**Comparing surface energy and work function across films with (110) faces that contain arsenic**

For 10 films with (110) faces that contain arsenic, the surface energy and work function were calculated with PBEsol. The calculations were done in GPAW. The table shows the results.

<table>
<tr><th>crystal</th><th>crystal structure</th><th>film</th><th>surface energy (J/m²)</th><th>work function (eV)</th></tr>
<tr><td>TaAs2(110)</td><td>C2/m</td><td>12.5 Å</td><td>1.6</td><td>5.0</td></tr>
<tr><td>NbAs2(110)</td><td>C2/m</td><td>9.3 Å</td><td>1.5</td><td>5.0</td></tr>
<tr><td>ZnSnAs2(110)</td><td>I-42d</td><td>6.2 Å</td><td>0.7</td><td>4.9</td></tr>
<tr><td>Sb2AsS2(110)</td><td>C2/m</td><td>3.7 Å</td><td>0.4</td><td>4.9</td></tr>
<tr><td>InAs(110)</td><td>rock salt</td><td>4.0 Å</td><td>0.5</td><td>4.7</td></tr>
<tr><td>SnAs(110)</td><td>rock salt</td><td>12.1 Å</td><td>0.6</td><td>4.5</td></tr>
<tr><td>AlWAs(110)</td><td>I4mm</td><td>11.6 Å</td><td>2.0</td><td>4.2</td></tr>
<tr><td>NbAs(110)</td><td>I4_1md</td><td>7.3 Å</td><td>2.2</td><td>4.1</td></tr>
<tr><td>SrPdPtAs2(110)</td><td>P4/nmm</td><td>4.4 Å</td><td>0.8</td><td>3.8</td></tr>
<tr><td>KMnFeAs2(110)</td><td>Cmme</td><td>7.3 Å</td><td>1.1</td><td>3.7</td></tr>
</table>

Knowing the work function of a crystal in this table does not help much to guess its surface energy.